Films with (111) faces: surface energy and mean nearest-neighbour distance

For 12 films with (111) faces, the surface energy and mean nearest-neighbour distance are given in the following table. The values were obtained from calculations with MEAM in LAMMPS.

| crystal | crystal structure | film | surface energy (J/m²) | mean nearest-neighbour distance (Å) |
|---|---|---|---|---|
| W(111) | bcc | 7.3 Å | 4.0 | 2.6025 |
| Ir(111) | fcc | 8.9 Å | 2.8 | 2.7153 |
| Rh(111) | fcc | 10.9 Å | 2.6 | 2.6870 |
| Co(111) | fcc | 14.2 Å | 2.1 | 2.4731 |
| Zr(111) | fcc | 7.7 Å | 2.1 | 3.2053 |
| Ti(111) | fcc | 9.5 Å | 2.0 | 2.9218 |
| Fe3Pd(111) | Cu3Au type | 8.6 Å | 2.0 | 2.5728 |
| Pd(111) | fcc | 4.6 Å | 1.4 | 2.7215 |
| CoCu3(111) | Cu3Au type | 4.1 Å | 1.3 | 2.4588 |
| Cu(111) | fcc | 8.2 Å | 1.2 | 2.5099 |
| Ag(111) | fcc | 19.2 Å | 0.8 | 2.8583 |
| Al(111) | fcc | 16.2 Å | 0.6 | 2.8600 |

In this table, mean nearest-neighbour distance and surface energy are not related in any clear way. The highest surface energy in the table is found for W(111) (4.0 J/m²), and the lowest surface energy for Al(111) (0.6 J/m²). Clearly different values of surface energy are obtained for Ir(111) (2.8 J/m²) and Pd(111) (1.4 J/m²), even though their mean nearest-neighbour distance is nearly the same (2.7153 Å and 2.7215 Å).